## Worked example: outward shift of the neighbours and maximum shift of a host atom for point defects in crystals that contain platinum

The outward shift of the neighbours and maximum shift of a host atom of 8 point defects in crystals that contain platinum are given below. These values come from calculations with PBE in VASP.

| crystal | crystal structure | defect | mean outward shift of neighbours (Å) | max. shift of a host atom (Å) |
|---|---|---|---|---|
| PdPtTe2Se2 | Pm | Te-on-Pd antisite, cell of 24 atoms | 0.24 | 0.299 |
| CsPt2Se3 | R-3m | Pt vacancy (6-fold site), cell of 23 atoms | 0.19 | 0.911 |
| CdPt5As | P4/mmm | Cd-on-As antisite, cell of 28 atoms | 0.11 | 0.117 |
| AlAuPt10P2 | Pmmm | Au-on-Pt antisite (11-fold site), cell of 28 atoms | 0.03 | 0.107 |
| PtSi | Pnma | Si-on-Pt antisite, cell of 32 atoms | 0.02 | 0.259 |
| PdPtSi2 | Pmn2_1 | Pd-on-Pt antisite, cell of 32 atoms | 0.00 | 0.049 |
| ScPt3 | Cu3Au type | Pt-on-Sc antisite, cell of 32 atoms | −0.01 | 0.009 |
| CaZrPt6 | P4/mmm | Pt vacancy (next to 8 Pt and 4 Zr), cell of 31 atoms | −0.05 | 0.054 |

The outward shift of the neighbours and the maximum shift of a host atom go roughly hand in hand here. A larger outward shift of the neighbours generally comes with a larger maximum shift of a host atom. An example against the trend is the Te-on-Pd antisite in PdPtTe2Se2 compared with the Pt vacancy in CsPt2Se3. With 0.24 Å against 0.19 Å, the Te-on-Pd antisite in PdPtTe2Se2 has the larger outward shift of the neighbours. Its maximum shift of a host atom, however, is smaller: 0.299 Å against 0.911 Å. Of all the crystals, the Te-on-Pd antisite in PdPtTe2Se2 has the largest outward shift of the neighbours, with 0.24 Å. At the other end stands the Pt vacancy in CaZrPt6, with −0.05 Å.